Calculated values of layer spacing and effective hole mass are given below for 14 sheets that contain tungsten. All calculations used rev-vdW-DF2 and were run in VASP.

| crystal | form | layer spacing (Å) | hole mass (mₑ) |
|---|---|---|---|
| WMo3O12 | 2 layers | 7.25 | 1.218 |
| WMoO6 | 2 layers | 7.21 | 1.208 |
| W2Te3Se | 2 layers | 6.93 | 0.438 |
| WMoTe3Se | 2 layers | 6.91 | 0.559 |
| WMoTe2S2 | 2 layers | 6.89 | 1.816 |
| W2TeSe2S | 2 layers | 6.72 | 0.517 |
| WSe2 | 5 layers | 6.56 | 0.872 |
| WMoTeSe3 | 2 layers | 6.55 | 1.202 |
| W4Se7S | 2 layers | 6.53 | 1.348 |
| WMoSe4 | 2 layers | 6.53 | 1.475 |
| W3Se2S4 | 2 layers | 6.36 | 1.251 |
| WSeS | 4 layers | 6.34 | 0.731 |
| W2TeS3 | 2 layers | 6.27 | 0.782 |
| WMoS4 | 2 layers | 6.20 | 1.097 |

Comparing effective hole mass with layer spacing across the table shows no obvious pattern. The layer spacing ranges from 6.20 Å for WMoS4 to 7.25 Å for WMo3O12.